Using VASP and LDA, the density of states near the Fermi level, volume per atom and formation energy were calculated for 9 crystals that contain vanadium. The results are tabulated below.

| crystal | DOS within 0.2 eV of the Fermi level (states/eV per atom) | volume per atom (Å³) | formation energy (eV/atom) |
|---|---|---|---|
| V6SbN2 (P312) | 0.841 | 12.753 | -0.448 |
| VCoS4 (Cmmm) | 0.637 | 15.342 | -0.685 |
| NbVSe4 (P-6m2) | 0.780 | 19.816 | -0.782 |
| TaVCN (P3m1) | 0.634 | 9.743 | -0.851 |
| Ti2VC2N (I4mm) | 0.420 | 9.122 | -1.210 |
| TiVN (P4/nmm) | 0.453 | 10.534 | -1.505 |
| VWO5 (Amm2) | 0.430 | 12.164 | -2.510 |
| TiVO3 (R3c) | 0.555 | 9.572 | -3.017 |
| TiVO4 (I-4m2) | 0.512 | 10.648 | -3.061 |

The highest formation energy in the table belongs to V6SbN2 (-0.448 eV/atom), and the lowest to TiVO4 (-3.061 eV/atom). A higher density of states near the Fermi level usually goes with a higher formation energy in this table. A case that does not fit is the comparison of TiVO3 (density of states near the Fermi level 0.555 states/eV per atom, formation energy -3.017 eV/atom) with Ti2VC2N (density of states near the Fermi level 0.420 states/eV per atom, formation energy -1.210 eV/atom), where the higher density of states near the Fermi level is accompanied by a lower formation energy. A further exception is TiVO4 compared with VWO5: the density of states near the Fermi level of TiVO4 is higher (0.512 states/eV per atom against 0.430 states/eV per atom), yet its formation energy is lower (-3.061 eV/atom against -2.510 eV/atom). The 3 crystals that contain oxygen have a mean formation energy of -2.863 eV/atom, compared with -0.913 eV/atom for the others.